### Volume per atom and density of states near the Fermi level for a set of crystals of two elements

The volume per atom and density of states near the Fermi level of 14 crystals of two elements were computed with AM05 in VASP. The table collects the results. The mean atomic mass is not a calculated result. It follows from the formula.

\begin{tabular}{lrrr}
\hline
crystal & mean atomic mass (u) & volume per atom (Å³) & DOS within 0.2 eV of the Fermi level (states/eV per atom) \\
\hline
VO2 (rutile) & 27.65 & 9.7 & 0.5 \\
NiC (rock salt) & 35.35 & 8.1 & 0.6 \\
Ti2N (I4\_1/amd) & 36.58 & 12.3 & 0.4 \\
Al3Ag (Cmmm) & 47.20 & 16.2 & 0.4 \\
Al2Mo (Cmmm) & 49.97 & 14.9 & 0.7 \\
MoC (zinc blende) & 53.98 & 12.5 & 0.6 \\
YZn (CsCl type) & 77.14 & 22.0 & 1.2 \\
HfC (rock salt) & 95.25 & 12.2 & 0.1 \\
ZrRu (CsCl type) & 96.15 & 16.8 & 0.3 \\
Zr2Ag (I4/mmm) & 96.77 & 20.6 & 0.6 \\
GaTe (rock salt) & 98.66 & 24.4 & 0.4 \\
CdTe (NiAs type) & 120.00 & 27.6 & 0.3 \\
PtSn2 (fluorite) & 144.17 & 22.3 & 0.3 \\
InAu2 (I4/mmm) & 169.59 & 18.7 & 0.3 \\
\hline
\end{tabular}

Of all entries, CdTe has the largest volume per atom (27.6 Å³). NiC has the smallest (8.1 Å³). In general, a higher mean atomic mass goes with a larger volume per atom, with some exceptions. Compare HfC and Al3Ag. The mean atomic mass is 95.25 u for HfC and 47.20 u for Al3Ag. The volume per atom of HfC, 12.2 Å³, is nevertheless smaller than that of Al3Ag, 16.2 Å³. Averaged over the 3 crystals that contain carbon, the volume per atom is 10.9 Å³. The other crystals average 18.7 Å³.